The formation energy, density of states near the Fermi level and mean nearest-neighbour distance shown here were obtained from PBEsol calculations in VASP 6.6.1 for 19 crystals that contain carbon.

```
crystal       structure  formation energy (eV/atom)  DOS within 0.2 eV of the Fermi level (states/eV per atom)  mean nearest-neighbour distance (Å)
ZrSiC2           P4/mmm                      0.1969                                                       0.21                                 2.22
HfTiNb2C4           R3m                     −0.8113                                                       0.31                                 2.21
TiSnC2             R-3m                      0.4226                                                       0.21                                 2.24
Zr4In2CN          P-3m1                     −1.0159                                                       0.35                                 2.48
YPd2B2C          I4/mmm                     −0.5425                                                       0.43                                 1.92
Hf2CrCN2         I4/mmm                     −1.2191                                                       0.34                                 2.16
TiTa2VC4           C2/m                     −0.7009                                                       0.41                                 2.15
Zr2Hf2NbC3N2       Imm2                     −1.3300                                                       0.28                                 2.26
CrC2             P6_222                      1.0784                                                       0.51                                 1.98
TaCr2CN2           P3m1                     −0.5954                                                       0.35                                 2.06
WSi4C5              R3m                     −0.0360                                                       0.17                                 1.90
Nb3CO2            P-3m1                     −1.3508                                                       0.38                                 2.19
Ni6Cu2C           Fm-3m                     −0.0049                                                       1.03                                 2.00
NbGaC2            P-3m1                      0.2986                                                       0.12                                 2.04
Ta2NbW2C5          R-3m                     −0.3199                                                       0.32                                 2.19
In2CN              R-3m                      0.8062                                                       0.36                                 2.35
Ta2MoCN2          P-6m2                     −0.7946                                                       0.32                                 2.19
Sc3PbC            Pm-3m                     −0.7508                                                       0.50                                 2.44
CaTaB4C4           P4/m                     −0.1201                                                       0.15                                 1.72
```

The density of states near the Fermi level ranged from 0.12 states/eV per atom for NbGaC2 to 1.03 states/eV per atom for Ni6Cu2C. Across the table, the density of states near the Fermi level did not follow the formation energy in any clear way.